## Calculated maximum gap near the Fermi level and substitution energy for hydrogen-doped crystals

Each of the 13 hydrogen-doped crystals in the table was calculated with r2SCAN in VASP, and the columns give the maximum gap near the Fermi level and substitution energy that came out.

```
crystal    crystal structure                     defect  max. gap near the Fermi level (eV)  substitution energy (eV)
Ga2O3                   Ia-3  H-doped, cell of 40 atoms                               3.283                       5.7
Si3Bi2O9              P6_3/m  H-doped, cell of 28 atoms                               3.332                       7.1
ThO2                fluorite  H-doped, cell of 24 atoms                               4.523                       6.6
MgZn2O3                 P3m1  H-doped, cell of 24 atoms                               1.999                       6.1
NaLiNb2O6                 R3  H-doped, cell of 40 atoms                               3.211                       5.0
MgZnO2                    Pm  H-doped, cell of 32 atoms                               2.721                       6.3
GeO2                    Pbcn  H-doped, cell of 24 atoms                               2.686                       5.0
MgZnGe2O6                 R3  H-doped, cell of 40 atoms                               3.796                       6.1
CaCrF4                I4/mcm  H-doped, cell of 24 atoms                               2.217                       4.9
Al3GaO6                   Cm  H-doped, cell of 40 atoms                               4.583                       7.9
BaTiO3                   R3m  H-doped, cell of 35 atoms                               2.362                       4.4
In2Si2O7               Fd-3m  H-doped, cell of 44 atoms                               2.878                       5.9
BeO                 wurtzite  H-doped, cell of 72 atoms                               5.537                       9.5
```

The substitution energy and the maximum gap near the Fermi level broadly move together here. Where the substitution energy is higher, the maximum gap near the Fermi level is mostly larger too. An example that breaks the trend is H-doped MgZn2O3, which has a higher substitution energy than H-doped NaLiNb2O6 (6.1 eV and 5.0 eV) but a maximum gap near the Fermi level that is smaller (1.999 eV and 3.211 eV). Among these crystals, H-doped BaTiO3 has the lowest substitution energy, 4.4 eV, while H-doped BeO has the highest substitution energy, 9.5 eV. All defects here carry no charge. Their energies are given for atoms exchanged with the pure elements.